### Crystals that contain aluminium compared by formation energy and mean nearest-neighbour distance

Below are the formation energy and mean nearest-neighbour distance of 19 crystals that contain aluminium. The values are results of LDA calculations carried out with SIESTA.

\begin{tabular}{lrr}
\hline
crystal & formation energy (eV/atom) & mean nearest-neighbour distance (Å) \\
\hline
AlGaO3 (R32) & -2.934 & 1.883 \\
Al3GaIn2N6 (Cm) & -1.191 & 1.928 \\
CaHfAl2O6 (P4/mmm) & -3.464 & 1.942 \\
Al4AsN3 (P3m1) & -1.302 & 1.947 \\
YAl5N6 (P-3m1) & -1.744 & 2.066 \\
AlIn3B2As6 (Cm) & 0.032 & 2.273 \\
Al2CoRu (P4/mmm) & -0.671 & 2.483 \\
AlSiTe (R-3m) & -0.226 & 2.492 \\
Al5In2Sb2As5 (R3m) & -0.297 & 2.519 \\
Al3NiPtRu (P4mm) & -0.846 & 2.522 \\
Al3NiPtRh (P4mm) & -0.922 & 2.523 \\
Al4Ni2AgIr (P4/mmm) & -0.570 & 2.541 \\
Al2CuIr (P4/mmm) & -0.609 & 2.545 \\
LiAlGe (half-Heusler) & -0.348 & 2.563 \\
AlIn4As5 (R3m) & -0.269 & 2.567 \\
AlIn4Sb3P2 (Imm2) & -0.130 & 2.637 \\
Al5CuAu4 (P-6m2) & -0.220 & 2.640 \\
AlSb (wurtzite) & -0.157 & 2.652 \\
AlIn2Sb2As (P3m1) & -0.128 & 2.662 \\
\hline
\end{tabular}

Of all crystals in the table, AlIn3B2As6 has the highest formation energy, at 0.032 eV/atom. CaHfAl2O6 has the lowest, at -3.464 eV/atom. Crystals with a larger mean nearest-neighbour distance mostly also have a higher formation energy. The trend is broken by LiAlGe and AlIn3B2As6. With 2.563 Å, LiAlGe has a larger mean nearest-neighbour distance than AlIn3B2As6 with 2.273 Å, but the formation energy of LiAlGe (-0.348 eV/atom) is lower than that of AlIn3B2As6 (0.032 eV/atom). Of the crystals in the table, 4 contain antimony. Their mean formation energy is -0.178 eV/atom, while that of the others is -1.019 eV/atom.